For 10 crystals of space group Cmmm that contain oxygen the table gives lattice parameter a and band gap. The numbers were calculated with LAK, run in VASP. Mean atomic mass is read off the composition, so it is not a result of the runs.

\begin{tabular}{lrrr}
\hline
crystal & mean atomic mass (u) & a (Å) & band gap (eV) \\
\hline
YTaO4 & 55.6 & 6.96 & 3.2 \\
ZrHfO4 & 55.6 & 6.88 & 4.1 \\
ScTaO4 & 48.3 & 6.71 & 3.1 \\
Hf3GeO8 & 61.3 & 7.11 & 2.0 \\
LaTaO4 & 64.0 & 7.29 & 2.9 \\
NaSrTa2O6 & 56.9 & 7.97 & 0.0 \\
Mg3ZnO4 & 25.3 & 5.99 & 4.4 \\
ZrSiO4 & 30.6 & 6.37 & 2.0 \\
HfSiO4 & 45.1 & 6.31 & 2.7 \\
HfSnO4 & 60.2 & 6.80 & 3.2 \\
\hline
\end{tabular}

The lattice parameter a spans from Mg3ZnO4, at 5.99 Å, to NaSrTa2O6, at 7.97 Å. On the whole, the crystals with a larger lattice parameter a are also the ones with a higher mean atomic mass.

YTaO4 breaks this: its lattice parameter a is larger than that of HfSnO4, 6.96 Å against 6.80 Å, yet its mean atomic mass is lower, 55.6 u against 60.2 u. The same thing happens with NaSrTa2O6 and Hf3GeO8. NaSrTa2O6 has the larger lattice parameter a of the two, 7.97 Å compared with 7.11 Å, and still its mean atomic mass of 56.9 u is lower than that of Hf3GeO8, which is 61.3 u. For the 4 crystals that contain tantalum, the mean lattice parameter a comes to 7.23 Å. The others average 6.58 Å.